### Values of maximum atomic spin moment and maximum gap near the Fermi level for point defects in crystals that contain aluminium

Below are 8 point defects in crystals that contain aluminium. Their maximum atomic spin moment and maximum gap near the Fermi level come from calculations with PBE, run in CP2K. These results rest on structures relaxed with r2SCAN, which is another method than the one used here.

| crystal | crystal structure | defect | max. spin moment of an atom (μB) | max. gap near the Fermi level (eV) |
|---|---|---|---|---|
| Al5As2P3 | R3m | Ti-doped, cell of 30 atoms | 1.002 | 0.956 |
| K2NaAlF6 | Fm-3m | Pb-doped, cell of 40 atoms | 0.798 | 5.905 |
| Al3As2P | I-4m2 | Al-on-As antisite, cell of 30 atoms | 0.703 | 0.503 |
| YScAl4N6 | Cm | C-doped, cell of 36 atoms | 0.673 | 1.512 |
| Mg2Al3GaO8 | R-3m | Al vacancy, cell of 27 atoms | 0.575 | 3.586 |
| Al2GaInN4 | P-42m | N interstitial, cell of 65 atoms | 0.488 | 0.990 |
| Sc2AlGaO6 | Cm | Cl-doped, cell of 40 atoms | 0.468 | 2.382 |
| GaAlP2 | R3m | Al-on-P antisite (next to 3 Ga and 1 P), cell of 28 atoms | 0.004 | 0.240 |

- The maximum gap near the Fermi level is largest for Pb-doped K2NaAlF6 (5.905 eV) and smallest for the Al-on-P antisite in GaAlP2 (0.240 eV).
- Put the maximum gap near the Fermi level column next to the maximum atomic spin moment column and no pattern appears. In this set there is no clear link between them.
- The 3 crystals that contain phosphorus have a mean maximum gap near the Fermi level of 0.566 eV. For the rest, the mean is 2.875 eV.